# Calculated density of states near the Fermi level and Fermi velocity of crystals that contain platinum

This table gives calculated values of density of states near the Fermi level and Fermi velocity for 14 crystals that contain platinum. The calculations were done with PBEsol in Elk 10.4.9. These calculations start from crystal structures that had been relaxed with another method, namely r2SCAN. Bear in mind that the mean atomic mass needs no calculation of this kind, since it comes straight from the formula.

| crystal | DOS within 0.2 eV of the Fermi level (states/eV per atom) | mean Fermi velocity (×10⁵ m/s) | mean atomic mass (u) |
|---|---|---|---|
| Pt3Rh (Cu3Au type) | 1.803 | 3.459 | 172.0 |
| MgTaPt2 (P4/mmm) | 0.392 | 6.313 | 148.9 |
| PtRu2 (Immm) | 0.811 | 4.844 | 132.4 |
| PtRh2 (Immm) | 1.628 | 3.968 | 133.6 |
| Pt2WMo (P4/mmm) | 0.850 | 4.133 | 167.5 |
| TiPt (CsCl type) | 1.385 | 3.996 | 121.5 |
| PtGe2 (I4/mmm) | 0.518 | 6.824 | 113.4 |
| PtRu3 (Pmm2) | 1.074 | 3.901 | 124.6 |
| PtGe2 (P6/mmm) | 0.677 | 6.127 | 113.4 |
| PtIr (R-3m) | 1.340 | 4.826 | 193.7 |
| PtIr (CsCl type) | 1.540 | 3.559 | 193.7 |
| Au2Pt (Immm) | 0.418 | 7.624 | 196.3 |
| PtRu3 (Imm2) | 1.089 | 3.857 | 124.6 |
| PtPb (NiAs type) | 0.501 | 7.664 | 201.1 |

As a rule, crystals with a higher Fermi velocity have a lower density of states near the Fermi level, though there are exceptions. Compared with PtRu3 (Imm2), PtRh2 has the higher Fermi velocity (3.968 ×10⁵ m/s against 3.857 ×10⁵ m/s), yet its density of states near the Fermi level of 1.628 states/eV per atom is higher than the 1.089 states/eV per atom of PtRu3 (Imm2). Of the crystals in the table, PtPb has the highest Fermi velocity, at 7.664 ×10⁵ m/s, and Pt3Rh has the lowest, at 3.459 ×10⁵ m/s.